We calculate the volume per atom, Poisson's ratio and elastic constant C44 of 6 crystals that contain silver with optB88-vdW in CP2K, and the following table reports the results.

\begin{tabular}{lrrrr}
\hline
crystal & structure & volume per atom (Å³) & Poisson's ratio & C44 (GPa) \\
\hline
LaAg & CsCl type & 28.30 & 0.3801 & 22.7 \\
ScAgO2 & R-3m & 14.04 & 0.3758 & 8.2 \\
ScAg & CsCl type & 20.22 & 0.3326 & 43.5 \\
AgBiO2 & R-3m & 19.34 & 0.3797 & 12.6 \\
YAg & CsCl type & 24.00 & 0.3197 & 35.0 \\
LaAgO2 & R-3m & 19.88 & 0.3888 & 7.6 \\
\hline
\end{tabular}

For the Poisson's ratio, LaAgO2 marks the upper end of the table at 0.3888, and YAg marks the lower end at 0.3197. As a rule, though not without exception, the crystals with the higher elastic constant C44 show the lower Poisson's ratio. Compare LaAg with ScAgO2. The elastic constant C44 of LaAg is higher (22.7 GPa against 8.2 GPa), while its Poisson's ratio is higher (0.3801 against 0.3758). The mean Poisson's ratio is 0.3814 among the 3 crystals that contain oxygen and 0.3441 among the others. Replacing one element by the next heavier member of its group does not shift the Poisson's ratio consistently: ScAg 0.3326, YAg 0.3197, LaAg 0.3801.